This table gives calculated values of the Young's modulus, bulk modulus, formation energy and density for 11 crystals that contain carbon. The calculations were carried out with PBE in the unnamed plane-wave code.

```
crystal     structure  Young's modulus (GPa)  bulk modulus (GPa)  formation energy (eV/atom)  density (g/cm³)
GeSn2C          P-4m2                     93                  69                      0.6304              5.9
Ge7C            P-43m                    120                  72                      0.3028              5.2
Si14Ge4SnC         P1                    146                  84                      0.1028              3.3
HgSnCO            R3m                    118                  98                      0.1270              8.4
Si4GeSnC2          Pm                    184                 105                      0.3219              4.0
Y2CN             R-3m                    187                 138                     -0.8289              5.4
MoSiC2           Ima2                    234                 211                      0.3131              5.2
Hf3CN2         I4/mmm                    437                 253                     -1.4855             13.2
NbC         NiAs type                    351                 296                     -0.5141              7.7
Ta2NbC3         P-3m1                    516                 316                     -0.6487             12.1
TaWC2          P4/mmm                    510                 344                     -0.2148             14.9
```

The formation energy and the Young's modulus tend to move in opposite directions: most crystals with a higher formation energy have a lower Young's modulus. A case that does not fit is that of Si4GeSnC2 and HgSnCO. The formation energy is 0.3219 eV/atom for Si4GeSnC2 and 0.1270 eV/atom for HgSnCO, and the Young's modulus is 184 GPa and 118 GPa, so the crystal with the higher formation energy here has the higher Young's modulus. In this set, GeSn2C stands at the top in formation energy, with 0.6304 eV/atom, and Hf3CN2 at the bottom, with -1.4855 eV/atom.